What follows is a table of 6 crystals that contain chromium together with their density, elastic constant C44 and elastic constant C11. The values are not measured but calculated, using rigid-ion Morse as implemented in LAMMPS 22 Jul 2025.

```
crystal,density (g/cm³),C44 (GPa),C11 (GPa)
CaCr4CoO8 (F-43m),4.52,61.96,210
MgCr4NiO8 (F-43m),4.72,93.42,257
ZnCr4CoO8 (F-43m),5.21,95.35,262
CrCuSn2O6 (R3),6.86,70.99,292
CrFe3O6 (R3),5.46,122.65,387
Cr3FeO6 (R3),5.25,126.16,391
```

- Comparing the elastic constant C11 with the density, one finds that the two mostly rise together, a higher elastic constant C11 going with a higher density in most of the table.
- Compare Cr3FeO6 and CrCuSn2O6. Although the elastic constant C11 of Cr3FeO6 is higher (391 GPa against 292 GPa), its density (5.25 g/cm³) is lower than the 6.86 g/cm³ of CrCuSn2O6.
- The highest density in the table belongs to CrCuSn2O6 and the lowest to CaCr4CoO8, the two values being 6.86 g/cm³ and 4.52 g/cm³.